## Data brief: outward shift of the neighbours, defect formation energy and maximum shift of a host atom of point defects in crystals that contain sulfur

Below are outward shift of the neighbours, defect formation energy and maximum shift of a host atom of 7 point defects in crystals that contain sulfur. None of the values is measured. They were computed in Quantum ESPRESSO 7.5 with PBE.

\begin{tabular}{lrrrrr}
\hline
crystal & crystal structure & defect & mean outward shift of neighbours (Å) & defect formation energy (eV) & max. shift of a host atom (Å) \\
\hline
Zr2HfGeS8 & P-42m & S vacancy (3-fold site), cell of 23 atoms & 0.09 & 1.4 & 1.05 \\
Zn2CdS3 & P3m1 & S vacancy (site 6 of 6), cell of 35 atoms & -0.08 & 3.1 & 0.81 \\
La2Se2S & P-6m2 & La vacancy (3-fold site), cell of 34 atoms & -0.23 & 5.5 & 0.45 \\
In2CS & R3m & In vacancy (4-fold site), cell of 27 atoms & 0.39 & 2.3 & 0.39 \\
MgHgS2 & P3m1 & Hg-on-Mg antisite, cell of 36 atoms & 0.11 & 2.6 & 0.12 \\
WS2 & – & S-on-W antisite, sheet, cell of 36 atoms & 0.06 & 7.2 & 0.11 \\
Pb4Te2SeS & C2/m & S-on-Se antisite, cell of 32 atoms & -0.06 & 0.1 & 0.07 \\
\hline
\end{tabular}

The S vacancy in Zr2HfGeS8 has the largest maximum shift of a host atom in the table: 1.05 Å. The S-on-Se antisite in Pb4Te2SeS has the smallest: 0.07 Å. The maximum shift of a host atom and the outward shift of the neighbours show no clear relation in this table.

The defects carry no charge. The energies assume atoms are exchanged with the pure elements.